Calculations with PW91 in Quantum ESPRESSO supply the mean nearest-neighbour distance, density and formation energy of 7 crystals that contain carbon, and the table collects the results. Mean atomic mass is included for comparison, but it comes from the formula and not from the calculations. With PW91, volumes are usually slightly larger than measured, and this leads to densities that are slightly too low.

| crystal | mean nearest-neighbour distance (Å) | density (g/cm³) | mean atomic mass (u) | formation energy (eV/atom) |
|---|---|---|---|---|
| SiC (P6_3mc) | 1.894 | 3.173 | 20.05 | -0.28 |
| SiC (NiAs type) | 2.041 | 3.918 | 20.05 | 0.53 |
| SiC (R3m) | 1.894 | 3.173 | 20.05 | -0.28 |
| BaC2 (P6/mmm) | 2.153 | 7.055 | 53.78 | 1.28 |
| HfNb2CN2 (P-3m1) | 2.217 | 9.875 | 67.39 | -1.17 |
| TaNbC2 (P-6m2) | 2.273 | 10.633 | 74.47 | -0.23 |
| TiWC (R3m) | 2.112 | 10.564 | 81.24 | -0.42 |

A general trend links the two properties, in that a higher density usually comes with a larger mean nearest-neighbour distance. TiWC and BaC2 run against this tendency. TiWC has the higher density (10.564 g/cm³ against 7.055 g/cm³), while its mean nearest-neighbour distance of 2.112 Å is smaller than the 2.153 Å of BaC2.